## Crystals of space group Cmmm that contain nitrogen: lattice parameter c, density of states near the Fermi level and mean nearest-neighbour distance

For 9 crystals of space group Cmmm that contain nitrogen, lattice parameter c, density of states near the Fermi level and mean nearest-neighbour distance were computed with LDA, using SIESTA 5.4.2, and are collected below. Unlike the other columns, the mean atomic mass was not obtained from the calculations. It follows from the formula.

```
crystal  c (Å)  DOS within 0.2 eV of the Fermi level (states/eV per atom)  mean atomic mass (u)  mean nearest-neighbour distance (Å)
HfMo2N   3.052                                                      0.777                 96.10                               2.1143
V4CN3    2.880                                                      0.716                 32.23                               2.0124
HfW2N    3.029                                                      0.685                140.04                               2.1238
Hf4CN    3.249                                                      0.493                123.33                               2.2125
HfTi2N   2.999                                                      0.422                 72.06                               2.0829
Nb4CN3   3.111                                                      0.408                 53.21                               2.1703
Ti4CN3   2.970                                                      0.347                 30.69                               2.0954
Ta4CN3   3.101                                                      0.334                 97.23                               2.1601
Hf4CN3   3.180                                                      0.258                 96.00                               2.2403
```

- On the whole, lattice parameter c and mean nearest-neighbour distance rise together. Where the lattice parameter c is larger, the mean nearest-neighbour distance is mostly larger too.
- Compared with HfW2N, HfMo2N has a larger lattice parameter c, 3.052 Å against 3.029 Å, and nevertheless a smaller mean nearest-neighbour distance, 2.1143 Å against 2.1238 Å.
- Of all entries, Hf4CN comes out with the largest lattice parameter c (3.249 Å) and V4CN3 with the smallest lattice parameter c (2.880 Å).
- For V4CN3 2.880 Å, Nb4CN3 3.111 Å, Ta4CN3 3.101 Å, where only one element changes down a group, the lattice parameter c goes up at some steps and down at others.